### Calculated maximum zone-centre phonon frequency without LO shift, density and minimum optical phonon frequency of crystals that contain vanadium

The table collects calculated maximum zone-centre phonon frequency without LO shift, density and minimum optical phonon frequency for 7 crystals that contain vanadium. The method was PBE, and the program SIESTA 5.4.2.

```
crystal   structure  max. phonon at Γ, no LO shift (cm⁻¹)  density (g/cm³)  min. optical phonon at Γ (cm⁻¹)
VH2        fluorite                                1350.6              4.7                             1149
ScVC2          R-3m                                 690.8              4.7                              192
ZrVN2         P-6m2                                 647.9              6.8                              166
Ti3VSi4        Pmmm                                 399.9              4.4                               82
VIr          P4/mmm                                 237.9             14.5                              169
VPt2           Immm                                 214.9             16.6                               98
VAg3     Cu3Au type                                 186.2              8.7                              109
```

There is a tendency for density and maximum zone-centre phonon frequency without LO shift to run in opposite directions: a higher density generally comes with a lower maximum zone-centre phonon frequency without LO shift. Compare VH2 with Ti3VSi4. The density of VH2 is 4.7 g/cm³, that of Ti3VSi4 4.4 g/cm³, and yet the maximum zone-centre phonon frequency without LO shift of VH2 (1350.6 cm⁻¹) is higher than that of Ti3VSi4 (399.9 cm⁻¹). No crystal in the table exceeds VPt2 in density, which reaches 16.6 g/cm³ there, and none falls below Ti3VSi4, at 4.4 g/cm³. Volumes calculated with PBE tend to be slightly larger than measured ones, which makes the densities slightly too low.